**Density, mean nearest-neighbour distance and band gap of crystals of space group C2/m that contain oxygen**

The table lists the density, mean nearest-neighbour distance and band gap of 9 crystals of space group C2/m that contain oxygen, as calculated with PBEsol in Quantum ESPRESSO.

| crystal | density (g/cm³) | mean nearest-neighbour distance (Å) | band gap (eV) |
|---|---|---|---|
| Ba2CuAg3O4 | 6.83 | 2.08 | 1.7 |
| La2Ta2O9 | 6.83 | 2.00 | 0.0 |
| Ag2CO3 | 6.03 | 1.68 | 0.3 |
| Zr2HfSiO8 | 6.32 | 1.91 | 2.6 |
| Ru3PbO8 | 7.82 | 1.96 | 0.0 |
| Sr3Ir2O7 | 8.05 | 2.11 | 0.0 |
| TaNbO5 | 6.09 | 1.93 | 1.8 |
| In2CuAuO4 | 8.20 | 1.99 | 0.2 |
| Y6TaNbO14 | 6.01 | 2.08 | 3.0 |

A tendency can be seen for the density to be lower in crystals whose band gap is larger. Zr2HfSiO8 and Ag2CO3 go against this. Although the band gap of Zr2HfSiO8 (2.6 eV) is larger than that of Ag2CO3 (0.3 eV), a higher density is obtained for Zr2HfSiO8: 6.32 g/cm³ against 6.03 g/cm³.